# Calculated ionisation energy and electron affinity of films that contain platinum

The table below lists the ionisation energy and electron affinity of 16 films that contain platinum, all calculated with PBE in CP2K 2026.2. The crystal structures had already been relaxed with PBEsol before these calculations were made.

```
crystal            crystal structure                    film  ionisation energy (eV)  electron affinity (eV)
PdPtS2(110)                     Pmm2                  12.1 Å                    5.29                     5.1
Pt2GeCO2(010)                     Pc                  10.8 Å                    6.16                     5.6
ZrPtGe(110)             half-Heusler                   4.3 Å                    3.99                     3.9
V2Pt2SiPb(110)                     –  8 Å, Pb at the surface                    4.42                     4.4
PdPtSe4(010)                  P2_1/c                  11.8 Å                    4.50                     4.4
Cs2Pt3Se2S2(110)                Fmm2                   5.6 Å                    3.32                     3.1
Mg2Pt3O8(0001)                  R-3m                   9.7 Å                    7.01                     5.2
HfPtGe2(100)                  Pmn2_1                   3.8 Å                    4.22                     4.1
CsRbPt3S4(110)                  Fmm2                   5.5 Å                    3.34                     3.1
Ti2Pt2SiGe(11-20)                R3m                   8.3 Å                    4.06                     4.0
Hf2NiPtGe2(11-20)                R3m                   8.4 Å                    4.00                     3.9
PtTe2(10-10)               CdI2 type                   3.5 Å                    4.33                     3.9
Pt2TeSe2S(010)                    Cm                   3.8 Å                    4.64                     4.1
PdPtSe2S2(001)                P2_1/c                   5.6 Å                    5.17                     4.5
K4NiPtH4(110)                 P4/mmm                   8.5 Å                    2.31                     2.1
TiPtGe(110)             half-Heusler                  12.5 Å                    4.24                     4.1
```

Where the electron affinity is larger, the ionisation energy is usually higher as well. The trend is not without exceptions. The electron affinity of V2Pt2SiPb(110) is larger than that of Pt2TeSe2S(010), 4.4 eV compared with 4.1 eV, but the ionisation energy of V2Pt2SiPb(110) is lower: 4.42 eV against 4.64 eV. A further exception comes from HfPtGe2(100) and PtTe2(10-10). The electron affinity of HfPtGe2(100) is larger, 4.1 eV compared with 3.9 eV, but its ionisation energy of 4.22 eV is lower than the 4.33 eV found for PtTe2(10-10).